## Table of maximum atomic spin moment and mean nearest-neighbour distance for crystals of space group Pa-3

For this table I ran VASP with rev-vdW-DF2 on 8 crystals of space group Pa-3 and took their maximum atomic spin moment and mean nearest-neighbour distance from the output.

| crystal | max. spin moment of an atom (μB) | mean nearest-neighbour distance (Å) |
|---|---|---|
| TiTe2 | 0.190 | 2.8013 |
| MoTe2 | 1.735 | 2.7765 |
| MnTe2 | 3.181 | 2.7162 |
| CrTe2 | 2.659 | 2.7108 |
| MoSe2 | 1.717 | 2.5824 |
| CrSe2 | 2.448 | 2.4963 |
| CrS2 | 2.336 | 2.3552 |
| MnS2 | 1.102 | 2.2806 |

In this table, maximum atomic spin moment does not follow mean nearest-neighbour distance in any consistent direction.